## Calculated density and shear modulus of crystals that contain zinc

Using PET-OMat-S as implemented in UPET, we computed the density and shear modulus of 12 crystals that contain zinc. The table below summarizes these values.

| crystal | density (g/cm³) | shear modulus (GPa) |
|---|---|---|
| Li2Zn2AsP (R3m) | 4.12 | 50 |
| Ca2ZnCoSi4O12 (C2) | 3.66 | 49 |
| Zn2AuRe (P4/mmm) | 13.96 | 31 |
| DyLuZn17 (R3m) | 7.93 | 44 |
| NaZnH3 (cubic perovskite) | 3.03 | 27 |
| MnZnCd2O4 (P3m1) | 5.61 | 25 |
| K3Zn2HgSb3 (R32) | 4.40 | 14 |
| Zn3Cd3P4 (P-43m) | 5.07 | 17 |
| ScZn2CuSe4 (I-42m) | 4.76 | 18 |
| Zn2Hg4Te3Se3 (Pm) | 6.88 | 15 |
| SrZnGaPt (R3m) | 7.47 | 21 |
| K4ZnAsP (R3m) | 2.14 | 7 |

The shear modulus ranges from 7 GPa for K4ZnAsP up to 50 GPa for Li2Zn2AsP. No clear connection between the shear modulus and the density emerges from these values.